### Calculated density and mean nearest-neighbour distance for crystals of space group P3m1

For 12 crystals of space group P3m1, the density and mean nearest-neighbour distance were computed at the SevenNet-l3i5 level with SevenNet. The values are given in the table. The mean atomic mass was not a result of the calculations but followed from the chemical formula.

```
crystal,density (g/cm³),mean nearest-neighbour distance (Å),mean atomic mass (u)
ZrSi3C4,3.868,1.929,28
NbSi4Ge2C3,4.558,2.118,39
Si5Ge6Pb,4.592,2.456,65
Ga6SbAs5,5.118,2.507,76
AlInSbN,5.127,2.176,69
LiNbO2,5.187,2.099,33
AlGaInN3,5.503,1.962,42
La3AlO6,5.997,2.255,54
Zn2Hg2TeSe2S,6.391,2.539,106
ZrMoCN,7.462,2.248,53
NiPdSi,8.098,2.369,64
TiNi3PtSi,9.684,2.409,75
```

The extremes of the mean nearest-neighbour distance were 2.539 Å for Zn2Hg2TeSe2S and 1.929 Å for ZrSi3C4. Crystals with a higher mean atomic mass mostly showed a larger mean nearest-neighbour distance as well. The tendency did not hold for AlInSbN compared with La3AlO6: with a higher mean atomic mass (69 u against 54 u), AlInSbN had a smaller mean nearest-neighbour distance, 2.176 Å against 2.255 Å.

It should be kept in mind that such calculations did not determine whether each of these crystals can be made, as some are purely hypothetical.